For 18 point defects in crystals that contain aluminium, the outward shift of the neighbours, maximum shift of a host atom and defect formation energy were calculated with MACE-MPA-0, using MACE 0.3.16, and are collected in the following table.

```
crystal,crystal structure,defect,mean outward shift of neighbours (Å),max. shift of a host atom (Å),defect formation energy (eV)
AlInCdO4,R3m,"Al vacancy, cell of 27 atoms",0.22,0.291,11.0
Al5GaN6,P3m1,"Al vacancy (site 1 of 5), cell of 47 atoms",0.21,0.331,8.5
AlIn2N3,Cmc2_1,"Al vacancy, cell of 23 atoms",0.23,0.264,8.2
AlGa3O6,Cm,"O vacancy (site 6 of 6), cell of 29 atoms",-0.11,0.652,5.8
AlGaB4N6,Cm,"N vacancy (site 6 of 6), cell of 35 atoms",0.08,0.431,4.5
AlN,P6_3/mmc,"N vacancy, cell of 31 atoms",0.01,0.173,4.3
GaAl3N4,C222,"N vacancy (next to 2 Al and 2 Ga), −2.4% biaxial strain in the (110) plane, cell of 31 atoms",-0.12,0.176,3.9
Al4AsP3,Amm2,"P vacancy (site 2 of 2), −1.2% biaxial strain in the (001) plane, cell of 31 atoms",-0.30,0.396,3.4
Al5InAs5P,Cm,"As vacancy (site 1 of 5), cell of 35 atoms",-0.34,0.857,2.8
Al3Rh2Ir,Cmmm,"Al-on-Ir antisite, cell of 24 atoms",0.09,0.110,2.3
Al6CoRh2Ru3,Cmmm,"Ru vacancy (site 1 of 2), cell of 35 atoms",-0.02,0.031,1.6
Al2Ga3InSb6,Cm,"In-on-Sb antisite (site 3 of 4), cell of 36 atoms",0.00,0.047,1.1
Al3Co2Ni,P-3m1,"Co vacancy, cell of 35 atoms",-0.05,0.078,0.9
YAlNi,P-62m,"Ni-on-Al antisite, cell of 27 atoms",-0.01,0.146,0.9
Al3NiCuPt,I4/mmm,"Al-on-Cu antisite, cell of 24 atoms",0.03,0.075,0.8
Al5CuWMo,P4/mmm,"Mo-on-Cu antisite, cell of 32 atoms",0.03,0.056,0.6
AlIn2As3,Imm2,"In-on-Al antisite, cell of 30 atoms",0.15,0.157,0.5
Al3In,R-3m,"In-on-Al antisite, −1.5% biaxial strain in the (111) plane, cell of 36 atoms",0.08,0.130,0.5
```

- The largest maximum shift of a host atom in the table is found for the As vacancy in Al5InAs5P (0.857 Å), and the smallest for the Ru vacancy in Al6CoRh2Ru3 (0.031 Å).
- Where the defect formation energy is higher, the maximum shift of a host atom is mostly larger too.
- Against this tendency, the Ru vacancy in Al6CoRh2Ru3 has a higher defect formation energy than the In-on-Al antisite in AlIn2As3 (1.6 eV against 0.5 eV) and still a smaller maximum shift of a host atom (0.031 Å against 0.157 Å).
- The mean maximum shift of a host atom is 0.470 Å among the 3 crystals that contain arsenic and 0.199 Å among the others.

Neutral defects were assumed throughout, with energies referred to exchange of atoms with the pure elements.